Below you will find 8 films with (100) faces that contain carbon. Their work function and density of states near the Fermi level were computed with PBEsol in Quantum ESPRESSO 7.5.

| crystal | crystal structure | film | work function (eV) | DOS within 0.2 eV of the Fermi level (states/eV per atom) |
|---|---|---|---|---|
| LaRh2B2C(100) | I4/mmm | 5.8 Å | 4.0 | 0.40 |
| TaNbC2(100) | C2/m | 17.8 Å | 3.7 | 0.30 |
| Ti2V2CN(100) | C2/m | 3.4 Å | 3.6 | 1.19 |
| Si2C(100) | Imma | 7.7 Å | 4.5 | 0.29 |
| Ti2CN(100) | Pmmn | 4.5 Å | 3.8 | 0.44 |
| Sc3CoC4(100) | Immm | 6.8 Å | 3.6 | 0.75 |
| Si2GeC(100) | P-4m2 | 5.2 Å | 4.8 | 0.36 |
| TaNbCN(100) | Pmm2 | 7.8 Å | 3.9 | 0.49 |

The highest density of states near the Fermi level in the table belongs to Ti2V2CN(100) (1.19 states/eV per atom). The lowest density of states near the Fermi level belongs to Si2C(100) (0.29 states/eV per atom). If you compare pairs of crystals, the one with the higher density of states near the Fermi level mostly has the smaller work function. Not every pair follows this. For LaRh2B2C(100) the density of states near the Fermi level is 0.40 states/eV per atom and the work function is 4.0 eV. For TaNbC2(100) they are 0.30 states/eV per atom and 3.7 eV. So the higher density of states near the Fermi level here comes with the larger work function. The 3 crystals that contain nitrogen have a mean density of states near the Fermi level of 0.71 states/eV per atom. For the others the mean is 0.42 states/eV per atom.